# The minimum direct gap and density of crystals that contain indium

Each row of the table is one of 21 crystals that contain indium. The columns give the minimum direct gap and density from vdW-DF-C09 calculations. SIESTA 5.4.2 was used for all of them.

\begin{tabular}{lrr}
\hline
crystal & minimum direct gap (eV) & density (g/cm³) \\
\hline
InPS4 (I222) & 1.75 & 3.120 \\
InP (zinc blende) & 0.51 & 4.662 \\
In4Se3S (P3m1) & 0.31 & 5.307 \\
InP (wurtzite) & 0.56 & 4.648 \\
InSb3Se6 (R3m) & 0.24 & 5.973 \\
InSb3S6 (R3m) & 0.31 & 4.783 \\
InAlN2 (P3m1) & 0.93 & 5.357 \\
Ga2InP3 (R3) & 0.83 & 4.287 \\
AlIn2AsP2 (I-4m2) & 0.91 & 4.372 \\
AlIn3As4 (P-43m) & 0.17 & 5.102 \\
GaInN2 (P3m1) & 0.23 & 6.413 \\
GaIn2AsP2 (I-4m2) & 0.37 & 4.835 \\
YScIn2N4 (P2/m) & 1.97 & 6.792 \\
Ga2In2AsP3 (R3m) & 0.37 & 4.632 \\
ScAlIn2O6 (R3) & 2.75 & 5.744 \\
MgIn2SiO6 (P-6m2) & 0.43 & 5.387 \\
YSc2In2N5 (I4mm) & 0.55 & 6.290 \\
LuScIn2N4 (P2/m) & 1.86 & 8.373 \\
AlGaIn2O6 (P-6m2) & 1.89 & 6.092 \\
InOF (Fddd) & 1.28 & 6.392 \\
ScInCu2O4 (P2/m) & 1.35 & 5.478 \\
\hline
\end{tabular}

The highest density in the table is that of LuScIn2N4. The lowest is that of InPS4. Compare the density with the minimum direct gap. No clear pattern connects the two in this table. The 7 crystals that contain phosphorus have a mean density of 4.365 g/cm³. The others have a mean of 5.963 g/cm³.